# Crystals that contain lead: density of states near the Fermi level and density

We used the unnamed code with HSE06 to calculate the density of states near the Fermi level and density of 6 crystals that contain lead. The table shows what came out.

| crystal | DOS within 0.2 eV of the Fermi level (states/eV per atom) | density (g/cm³) |
|---|---|---|
| Ti2Pb2O5 (P4/mmm) | 0.19 | 7.833 |
| Fe2PtPb (F-43m) | 0.34 | 13.207 |
| PbSe (CsCl type) | 0.23 | 9.010 |
| SrPbO3 (cubic perovskite) | 0.06 | 7.611 |
| RhPb (NiAs type) | 0.30 | 12.675 |
| IrPb (NiAs type) | 0.30 | 16.045 |

Looking at the density of states near the Fermi level, the two ends are Fe2PtPb (0.34 states/eV per atom) and SrPbO3 (0.06 states/eV per atom). When we compare the density of states near the Fermi level with the density, we see that a higher density of states near the Fermi level usually comes with a higher density. One case that goes against this is Fe2PtPb compared with IrPb. With a density of states near the Fermi level of 0.34 states/eV per atom against 0.30 states/eV per atom, Fe2PtPb has the higher density of states near the Fermi level, but its density of 13.207 g/cm³ is lower than the 16.045 g/cm³ of IrPb.